Here we look at 16 crystals of space group C2. Their effective hole mass, minimum direct gap and effective electron mass, given in the table, come from calculations with PBEsol carried out in VASP.

| crystal | hole mass (mₑ) | minimum direct gap (eV) | electron mass (mₑ) |
|---|---|---|---|
| MgZn4CdSe6 | 0.25 | 1.2 | 0.10 |
| AlGa2In3P6 | 0.19 | 1.2 | 0.11 |
| Mg2Cd2Te3Se | 0.29 | 1.4 | 0.13 |
| Al2Cu2Te3S | 0.29 | 1.0 | 0.16 |
| NaLiIn4Ag2S8 | 0.52 | 1.1 | 0.18 |
| CaMgZn2Sn2Se8 | 0.59 | 1.3 | 0.19 |
| AlAgAs2P2 | 0.56 | 1.1 | 0.24 |
| MgCdAs2O7 | 2.28 | 2.5 | 0.33 |
| LaScHf2O7 | 1.60 | 4.3 | 0.51 |
| In2Au2S3O3 | 0.78 | 0.9 | 0.57 |
| LiScAs2O7 | 3.71 | 3.6 | 0.57 |
| Ta2Pb3O8 | 1.26 | 3.0 | 0.74 |
| NaCuH2O2 | 2.70 | 2.3 | 1.07 |
| V2ZnCdS7 | 1.10 | 0.5 | 1.29 |
| SiC3O8 | 1.79 | 6.7 | 1.77 |
| YScSi2O7 | 2.35 | 4.9 | 1.84 |

- The effective electron mass and the effective hole mass tend to rise together: where the effective electron mass is larger, the effective hole mass is usually larger too.
- V2ZnCdS7 and MgCdAs2O7 go against this tendency. V2ZnCdS7 has the larger effective electron mass (1.29 mₑ against 0.33 mₑ), yet its effective hole mass is smaller: 1.10 mₑ against 2.28 mₑ.
- The same kind of reversal occurs for SiC3O8 relative to LiScAs2O7. Here SiC3O8 is the crystal with the larger effective electron mass, 1.77 mₑ as opposed to 0.57 mₑ, while its effective hole mass turns out to be smaller than that of LiScAs2O7 (1.79 mₑ against 3.71 mₑ).
- The effective electron mass ranges from 0.10 mₑ for MgZn4CdSe6 up to 1.84 mₑ for YScSi2O7.
- Among the crystals, 8 contain oxygen. Their mean effective electron mass is 0.93 mₑ, against 0.30 mₑ for the others.